# Calculated distance to the site's neighbours, change in volume per atom and substitution energy of point defects in crystals that contain arsenic

The following 9 point defects in crystals that contain arsenic were calculated with PBEsol in the unnamed plane-wave code, and the table gives their distance to the site's neighbours, change in volume per atom and substitution energy.

| crystal | crystal structure | defect | mean distance to neighbours (Å) | change in volume (%) | substitution energy (eV) |
|---|---|---|---|---|---|
| GaAs | Pa-3 | Be-doped, cell of 64 atoms | 2.295 | −1.18 | 0.354 |
| CaMgZn4As4 | P2/m | Lu-doped, cell of 40 atoms | 2.873 | −0.53 | 0.614 |
| OsAs2 | Pnnm | Ge-doped, cell of 24 atoms | 2.501 | 0.24 | 0.857 |
| ZnIn2SnAs4 | I-42m | Au-doped, cell of 32 atoms | 2.503 | 0.59 | 0.957 |
| CuAsS | Pnma | Mn-doped, cell of 24 atoms | 2.326 | 0.77 | 0.585 |
| Ga3InAs4 | R3m | Sn-doped, cell of 48 atoms | 2.585 | 0.97 | 1.338 |
| Ba2ZnAsN | P2_1/m | In-doped, cell of 40 atoms | 2.094 | 1.08 | 0.799 |
| BaFe2As2 | I4/mmm | Sb-doped, cell of 25 atoms | 2.446 | 1.87 | 1.118 |
| SrCuAs | P6_3/mmc | Pb-doped, cell of 24 atoms | 2.757 | 4.86 | 1.690 |

In this table the substitution energy is highest for Pb-doped SrCuAs and lowest for Be-doped GaAs, with values of 1.690 eV and 0.354 eV. There is a tendency for the change in volume per atom to be larger in crystals whose substitution energy is higher, with some exceptions. The tendency does not hold for Ge-doped OsAs2 compared with Mn-doped CuAsS. With a higher substitution energy (0.857 eV, against 0.585 eV for Mn-doped CuAsS), Ge-doped OsAs2 has a smaller change in volume per atom, 0.24 % against 0.77 %. The defects are neutral. Their energies refer to atoms exchanged with the pure elements.